The following table gives the elastic constant C12 and shear modulus for 13 crystals of three elements. The values are results of optB86b-vdW calculations run in VASP.

| crystal | structure | C12 (GPa) | shear modulus (GPa) |
|---|---|---|---|
| HgGeS | P3m1 | 15.25 | 6.4 |
| Sr3SnO | Pm-3m | 23.87 | 39.3 |
| GaAgSe2 | P-4m2 | 30.08 | 15.6 |
| In4PN3 | P-43m | 87.04 | 40.2 |
| YScN2 | P4/mmm | 91.45 | 139.3 |
| LiAl2Rh | Heusler | 104.66 | 60.5 |
| Sc2InN3 | P-3m1 | 108.46 | 122.3 |
| Al4PN3 | P-43m | 117.78 | 84.8 |
| Ru3GaC | Pm-3m | 135.29 | 127.0 |
| ZrRu3C | Pm-3m | 141.67 | 164.9 |
| Al2RhOs | Heusler | 143.07 | 126.0 |
| ZrTaC2 | P4/mmm | 189.96 | 205.2 |
| TaMoC2 | P4/mmm | 293.72 | 201.8 |

Crystals with a higher shear modulus tend to have a higher elastic constant C12 as well, although the relation is not strict. Against this tendency, YScN2 has a higher shear modulus than Al4PN3 (139.3 GPa and 84.8 GPa) but a lower elastic constant C12 (91.45 GPa and 117.78 GPa). The 4 crystals that contain carbon have a mean elastic constant C12 of 190.16 GPa, compared with 80.18 GPa for the remaining ones. The highest elastic constant C12 in the table belongs to TaMoC2 (293.72 GPa), whereas the lowest elastic constant C12 is found for HgGeS (15.25 GPa).